### Density and volume per atom of crystals that contain barium

The following table contains calculated density and volume per atom for 9 crystals that contain barium. The calculations used PBE as implemented in VASP 6.6.1. The mean atomic mass is not a result of the calculations. It follows from the chemical formula.

| crystal | density (g/cm³) | mean atomic mass (u) | volume per atom (Å³) |
|---|---|---|---|
| Ba2Ir (P6/mmm) | 8.71 | 155.63 | 29.7 |
| BaZr (CsCl type) | 5.65 | 114.28 | 33.6 |
| BaBr (zinc blende) | 3.29 | 108.62 | 54.9 |
| Ba3O2 (P4/mbm) | 4.70 | 88.80 | 31.4 |
| BaS (NiAs type) | 4.15 | 84.70 | 33.9 |
| BaMoC2 (P4/mmm) | 4.40 | 64.33 | 24.3 |
| BaAgF3 (cubic perovskite) | 5.26 | 60.44 | 19.1 |
| BaCaS2 (P4/mmm) | 3.43 | 60.38 | 29.2 |
| BaCoO2 (P6/mmm) | 6.20 | 57.07 | 15.3 |

Of the crystals listed, BaBr has the largest volume per atom (54.9 Å³) and BaCoO2 the smallest (15.3 Å³). A higher mean atomic mass tends to accompany a larger volume per atom, though not in every case. Although Ba2Ir has a higher mean atomic mass than BaS (155.63 u and 84.70 u), its volume per atom of 29.7 Å³ is smaller than the 33.9 Å³ of BaS.